**Values of degree of spin polarisation near the Fermi level, density and mean nearest-neighbour distance for crystals that contain manganese**

The 11 crystals that contain manganese below are listed with their degree of spin polarisation near the Fermi level, density and mean nearest-neighbour distance, computed by PBE in VASP 6.6.1.

```
crystal,structure,degree of spin polarisation (%),density (g/cm³),mean nearest-neighbour distance (Å)
MnCoB2,I-4m2,27.46,6.996,1.9616
MnFe3B4,Pm,65.58,6.844,1.9676
Mn3AsC,Pm-3m,19.48,7.575,2.0613
MnFe2Co,Pmmm,54.18,8.229,2.4516
MnCu3,P4/mmm,45.48,8.108,2.5583
MnRu,CsCl type,66.68,9.681,2.5904
Mn2NiAu,P4/mmm,50.16,10.472,2.6134
LuMn2,cubic Laves,38.92,10.505,2.6603
TiMnSb2,P-3m1,12.25,6.766,2.7500
MnSn2,I4/mcm,20.41,8.126,2.7865
MnTl2CoI6,P-3m1,50.58,5.707,2.9580
```

Extremes of degree of spin polarisation near the Fermi level: maximum 66.68 % (MnRu), minimum 12.25 % (TiMnSb2). No trend linking density to degree of spin polarisation near the Fermi level is evident in the data. MnFe2Co and MnSn2 have almost the same density (8.229 g/cm³ and 8.126 g/cm³) but clearly different degree of spin polarisation near the Fermi level (54.18 % and 20.41 %).